## On the maximum zone-centre phonon frequency without LO shift and formation energy of crystals that contain tellurium

Each of the 11 crystals that contain tellurium in the table has been treated with PET-OMat-S+D3(BJ) in UPET 0.3.1, and the maximum zone-centre phonon frequency without LO shift and formation energy given there are the results of these calculations. Not all of these crystals need exist outside of calculation. Results of this kind leave open whether they can be made.

<table>
<tr><th>crystal</th><th>structure</th><th>max. phonon at Γ, no LO shift (cm⁻¹)</th><th>formation energy (eV/atom)</th></tr>
<tr><td>Sb4Te5Se</td><td>C2/m</td><td>173.4</td><td>-0.160</td></tr>
<tr><td>Bi6Te4Se3S2</td><td>Cm</td><td>191.6</td><td>-0.330</td></tr>
<tr><td>MoTeSe</td><td>P6_3mc</td><td>325.4</td><td>-0.461</td></tr>
<tr><td>Bi2Sb4Te7Se2</td><td>C2/m</td><td>168.1</td><td>-0.202</td></tr>
<tr><td>Sb2Te2Se</td><td>R-3m</td><td>180.5</td><td>-0.199</td></tr>
<tr><td>WMoTe2Se2</td><td>Pm</td><td>312.1</td><td>-0.384</td></tr>
<tr><td>K4PbTeC</td><td>R3m</td><td>625.5</td><td>0.073</td></tr>
<tr><td>Sb4Te3S3</td><td>C2/m</td><td>244.4</td><td>-0.192</td></tr>
<tr><td>AlGaCu2Te4</td><td>I-4</td><td>311.1</td><td>-0.230</td></tr>
<tr><td>CdCu2GeTe4</td><td>I-42m</td><td>228.2</td><td>-0.101</td></tr>
<tr><td>Ga7InTe3Se5</td><td>P3m1</td><td>287.4</td><td>-0.419</td></tr>
</table>

In this set, knowing the formation energy of a crystal says little about its maximum zone-centre phonon frequency without LO shift.